For 7 crystals of space group P3m1 I calculated the elastic constant C33 and volume per atom with PBE, running the calculations in VASP. The results are in the table that follows.

```
crystal,C33 (GPa),volume per atom (Å³)
Zn4TeSeS2,114.1,23.3
ZnCd3Te4,69.5,34.6
LuY2Ni3Sb3,159.4,21.1
ScAlP2,105.0,23.5
Al3NiCu,271.6,14.4
Al3SbAsP,130.7,24.7
GaIn2As3,102.6,27.7
```

The volume per atom ranges from 14.4 Å³ for Al3NiCu to 34.6 Å³ for ZnCd3Te4. Crystals with a higher elastic constant C33 mostly have a smaller volume per atom. Al3SbAsP and Zn4TeSeS2 go against this: with 130.7 GPa against 114.1 GPa, Al3SbAsP has the higher elastic constant C33, while its volume per atom (24.7 Å³) is larger than that of Zn4TeSeS2 (23.3 Å³). If I take the 3 crystals that contain aluminium, their volumes per atom average 20.9 Å³. For the rest of the table the average is 26.7 Å³.